**The band gaps of crystals that contain aluminium**

Calculations with PBE in SIESTA provide the band gaps of the 10 crystals that contain aluminium gathered in the table below. The geometries on which these values rest were obtained earlier by relaxation with r2SCAN. Of the quantities in the table, only the mean atomic mass is not a calculated result, being given by the formula of each crystal.

```
crystal       structure  band gap (eV)  mean atomic mass (u)
AlBN2                Cm            2.2                 16.45
AlAs        zinc blende            1.5                 50.95
Sc2AlIn2N5         C2/m            1.6                 41.66
Li13Al5           P-3m1            0.0                 12.51
AlSn2BiO6         Fm-3m            0.0                 56.94
Al2CuAg            P3m1            0.0                 56.34
Al4GaSb4As           Cm            0.9                 73.96
LaTiAlPbO6        F-43m            2.6                 51.70
Nb3Al3C5       P6_3/mmc            0.0                 38.16
ScAlBN3            P3m1            2.7                 20.79
```

The mean atomic mass and the band gap of these crystals do not appear to be related in any clear way. Grouping the crystals shows a mean band gap of 2.2 eV for the 3 that contain nitrogen, set against 0.7 eV for all the others. A similar mean atomic mass does not imply a similar band gap, as AlAs and LaTiAlPbO6 show: their mean atomic masses of 50.95 u and 51.70 u nearly coincide, while their band gaps are 1.5 eV and 2.6 eV.